## Computed formation energy and band gap of crystals that contain tellurium

The table lists the formation energy and band gap of 16 crystals that contain tellurium, all calculated with PBEsol in GPAW.

| crystal | structure | formation energy (eV/atom) | band gap (eV) |
|---|---|---|---|
| Sc6TiTe2 | P-62m | −0.567 | 0.000 |
| IrTe2 | Pnnm | −0.233 | 0.000 |
| Tl2CdGeTe4 | I-42m | −0.219 | 0.000 |
| HfWTe8 | P422 | −0.265 | 0.000 |
| TiWTe8 | P422 | −0.225 | 0.000 |
| Hg3PtTeSe3 | P4/mmm | −0.044 | 0.000 |
| Cd2Hg3Te4Se | Imm2 | −0.260 | 0.000 |
| ZnPbTe2 | P-4m2 | −0.176 | 0.149 |
| Mn2TeS | Cm | −0.224 | 0.164 |
| BaMgCdTeO6 | F-43m | −1.823 | 0.176 |
| Cd8Te3Se4S | R3m | −0.483 | 0.220 |
| InTlTe5 | I-4 | −0.108 | 0.358 |
| Ge2TeSe | P3m1 | −0.169 | 0.396 |
| Mg2Hg3Te5 | Imm2 | −0.419 | 0.411 |
| Pb3Te2Se | C2/m | −0.411 | 0.418 |
| Pb4TeS3 | Cm | −0.358 | 0.718 |

Whether the formation energy is high or low tells little about the band gap of these crystals. A mean band gap of 0.428 eV is found for the 3 crystals that contain lead, and of 0.133 eV for the rest.